## Crystals that contain lead, with band gaps

We calculated the band gaps of 9 crystals that contain lead with HSE06, using VASP 6.6.1. The table collects the results. Before these calculations, the structures had been relaxed with PBE. The mean atomic mass is not a calculated result. It follows from the formula.

| crystal | structure | band gap (eV) | mean atomic mass (u) |
|---|---|---|---|
| Sr4Pb3 | I-43d | 0.0 | 138.87 |
| PbF2 | fluorite | 5.8 | 81.73 |
| ZrHf2Pb3O9 | Pm | 3.7 | 80.92 |
| BaPbO3 | cubic perovskite | 0.0 | 78.51 |
| ScTaPb2O6 | Fm-3m | 4.0 | 73.63 |
| ScPb2SbO6 | Fm-3m | 4.1 | 67.71 |
| ZrTi2Pb3O9 | Pm | 3.5 | 63.50 |
| BaTi3Pb2O9 | P3m1 | 3.8 | 55.95 |
| Li2PbO3 | C2/c | 2.1 | 44.85 |

Between the band gap and the mean atomic mass there is no clear pattern here.